Crystals of space group Cm and their calculated band gaps

For 11 crystals of space group Cm the table gives band gaps. The numbers were calculated with PBE0@PBE, run in GPAW. We used structures already relaxed with PBE and did not relax them again. Unlike the other columns, the mean atomic mass is fixed by the formula rather than calculated.

```
crystal        mean atomic mass (u)  band gap (eV)
CsLiH4SO5                      21.3           6.48
NaLiSi2Ge2N6                   26.3           5.46
CsAgH4SO5                      29.7           5.17
Mg2CdO3                        34.8           3.55
Mg3Zn2CdSe3S3                  54.1           3.31
Si3Sn2C5                       38.2           2.52
GaInP2                         61.6           2.15
AlGa4SbP4                      55.2           2.02
Al2GaIn2As4P                   68.4           1.87
AlGaInAs3                      72.7           1.62
AlGa2InAs4                     72.6           1.41
```

CsLiH4SO5 has the largest band gap in the table, 6.48 eV, while AlGa2InAs4 has the smallest, 1.41 eV. On the whole, the crystals with a larger band gap are the ones with a lower mean atomic mass. Take Mg3Zn2CdSe3S3 and Si3Sn2C5: the band gap is larger for Mg3Zn2CdSe3S3 (3.31 eV against 2.52 eV), but the mean atomic mass is higher (54.1 u against 38.2 u).